Crystals with the cubic Laves structure: density and lattice parameter a

Here, 8 crystals with the cubic Laves structure are listed with their density and lattice parameter a. Each value was computed with PET-OMat-S in UPET.

| crystal | density (g/cm³) | a (Å) |
|---|---|---|
| NbFe2 | 8.565 | 6.821 |
| ScNi2 | 6.583 | 6.894 |
| GdRu2 | 11.002 | 7.571 |
| GdRh2 | 11.105 | 7.573 |
| TaNb2 | 10.742 | 7.683 |
| ZrTa2 | 12.349 | 7.870 |
| Hg2Pb | 12.041 | 8.756 |
| LaMg2 | 3.678 | 8.782 |

The table spans values of the density from 3.678 g/cm³ to 12.349 g/cm³. The top value is found for ZrTa2. The bottom value is found for LaMg2. The lattice parameter a does not show a clear connection to the density here. The lattice parameter a of Hg2Pb (8.756 Å) is almost equal to that of LaMg2 (8.782 Å). Yet the density differs clearly, with 12.041 g/cm³ for Hg2Pb and 3.678 g/cm³ for LaMg2.